The values below are maximum atomic spin moment, lattice parameter c and band gap on the k-point mesh of 9 crystals of space group Fdd2 that contain fluorine, computed with PBE+U as implemented in VASP 6.6.1. A gap below 0.1 eV counts as zero. The mean atomic mass is not a calculated result but follows from the formula. The results say nothing about whether all of these crystals can be made, and some of them exist only on paper.

| crystal | max. spin moment of an atom (μB) | c (Å) | mean atomic mass (u) | gap on the k-point mesh (eV) |
|---|---|---|---|---|
| V3AgF10 | 1.91 | 7.757 | 32 | 1.33 |
| LiTi2MnF10 | 4.67 | 7.750 | 25 | 0.00 |
| NaTiMn2F10 | 4.31 | 7.618 | 26 | 0.00 |
| BaCrOF4 | 2.15 | 7.513 | 40 | 1.07 |
| NaCr3F10 | 2.89 | 7.498 | 26 | 2.95 |
| SrMnOF4 | 2.87 | 7.287 | 34 | 1.39 |
| SrVOF4 | 1.07 | 7.244 | 33 | 2.85 |
| CaCrOF4 | 2.16 | 6.653 | 26 | 1.42 |
| CaVOF4 | 1.05 | 6.621 | 26 | 2.63 |

Of all entries, V3AgF10 has the largest lattice parameter c, 7.757 Å, and CaVOF4 the smallest, 6.621 Å. Crystals with a larger band gap on the k-point mesh mostly have a smaller lattice parameter c, though not without exception.

The tendency does not hold for NaCr3F10 and CaCrOF4. With 2.95 eV against 1.42 eV, NaCr3F10 leads in band gap on the k-point mesh, while its lattice parameter c of 7.498 Å is larger than the 6.653 Å of CaCrOF4. A further exception is V3AgF10, which has a larger band gap on the k-point mesh than NaTiMn2F10 (1.33 eV against 0.00 eV) but a larger lattice parameter c (7.757 Å against 7.618 Å). For the 5 crystals that contain oxygen, the mean lattice parameter c comes to 7.064 Å. The remaining crystals average 7.656 Å.